We calculated the band gap and volume per atom of 15 crystals that contain cadmium. The method was PBEsol, and the program was VASP. The mean atomic mass is derived from the formula of each crystal. It is not an output of the calculations.

```
crystal,structure,band gap (eV),mean atomic mass (u),volume per atom (Å³)
K4CdBi2,R-3m,0.388,98.1,45.7
CdHg4Te5,R3m,0.000,155.3,34.5
Na6CdI8,Fm-3m,2.549,84.4,34.5
MnCd2Te2Se,Imm2,0.270,102.3,30.7
Cd6Te2SeS3,P3m1,0.000,92.1,28.3
Cd7HgTe2S6,P3m1,0.000,89.7,27.1
Cd3Se2S,Cmc2_1,0.708,87.9,27.0
In8CdAu,C222,0.000,122.8,25.1
Zn2CdSe3,I-4m2,0.853,80.0,24.3
Cd2Ge2AsP3,C2,0.525,67.2,22.8
Cd5Se4S,Immm,0.000,91.0,21.9
LiCdPdSn,F-43m,0.000,86.1,17.2
BaCdF4,R-3m,3.782,54.3,16.2
CdNi2Si,P6_3/mmc,0.000,64.5,13.6
Li2ZnCdF6,R3,3.800,30.6,11.1
```

The volume per atom of K4CdBi2 is the largest in this set, at 45.7 Å³. At the other end, Li2ZnCdF6 has a volume per atom of 11.1 Å³. Crystals with a higher mean atomic mass tend to have a larger volume per atom. The trend is not strict. The trend does not hold for In8CdAu and Na6CdI8. In8CdAu has a higher mean atomic mass than Na6CdI8 (122.8 u and 84.4 u). Its volume per atom of 25.1 Å³ is still smaller than the 34.5 Å³ of Na6CdI8.